Calculated electron affinity and ionisation energy of single layers

The table lists the electron affinity and ionisation energy of 8 single layers, calculated with PBE+D3(BJ) in CP2K 2026.2. The structures used here are those relaxed with PBE.

```
crystal   electron affinity (eV)  ionisation energy (eV)
Sb2Te2O                     3.73                    4.64
Al2SeS                      3.92                    5.94
ZnHgI4                      4.20                    6.26
Zn2SnBr6                    3.73                    6.53
Hg2SnBr6                    5.01                    6.64
Cd2SnBr6                    4.00                    6.68
ZnHgBr4                     4.82                    6.92
ZnHgCl4                     5.03                    7.55
```

The ionisation energy ranges from 4.64 eV for Sb2Te2O to 7.55 eV for ZnHgCl4. A larger electron affinity generally goes with a higher ionisation energy. Compare Al2SeS with Zn2SnBr6: the electron affinity is 3.92 eV and 3.73 eV, so Al2SeS has the larger electron affinity. The ionisation energy of Al2SeS (5.94 eV) is nevertheless lower than that of Zn2SnBr6 (6.53 eV). Averaged over the 4 crystals that contain mercury, the ionisation energy is 6.84 eV. Averaged over the others, it is 5.95 eV.